Computed change in volume per atom, substitution energy and distance to the site's neighbours of selenium-doped crystals

Here are the change in volume per atom, substitution energy and distance to the site's neighbours for 12 selenium-doped crystals. All values were calculated with MACE-MPA-0, using MACE.

```
crystal    crystal structure                                                              defect  change in volume (%)  substitution energy (eV)  mean distance to neighbours (Å)
LaY4N5                  R-3m                                          Se-doped, cell of 30 atoms                 3.896                       0.6                             2.72
GaIn2AsP2               P3m1                                          Se-doped, cell of 24 atoms                 0.496                      -0.1                             2.68
SiO2                      P1                                          Se-doped, cell of 60 atoms                 1.482                       4.7                             2.27
Li3N                  P6/mmm  Se-doped, +1% biaxial strain in the (0001) plane, cell of 32 atoms                 4.427                      -0.9                             2.35
Na2CuP                  Cmcm                                          Se-doped, cell of 32 atoms                 0.008                      -0.8                             2.41
Mg3Br4F2              I4/mmm                                          Se-doped, cell of 36 atoms                -0.085                       1.8                             2.56
NaInS2                  R-3m                                          Se-doped, cell of 28 atoms                 1.052                       0.2                             2.85
HfN                NiAs type                                          Se-doped, cell of 48 atoms                 2.552                       4.5                             2.48
CdCu2SiS4             Pmn2_1                                          Se-doped, cell of 32 atoms                 1.115                       0.3                             2.47
AlGaPN                  Pmm2                                          Se-doped, cell of 32 atoms                 0.866                      -0.2                             2.45
Cs2BrCl                 R-3m                                          Se-doped, cell of 28 atoms                 0.534                       2.3                             3.57
C                    diamond                                          Se-doped, cell of 54 atoms                 4.224                       9.5                             1.79
```

Se-doped C has the highest substitution energy in the table, 9.5 eV, and Se-doped Li3N the lowest, -0.9 eV. Knowing the change in volume per atom of one of these crystals doesn't tell you much about its substitution energy. The 3 crystals that contain phosphorus have a mean substitution energy of -0.4 eV, the others one of 2.6 eV.

The defects are neutral, and their energies are for atoms exchanged with the pure elements.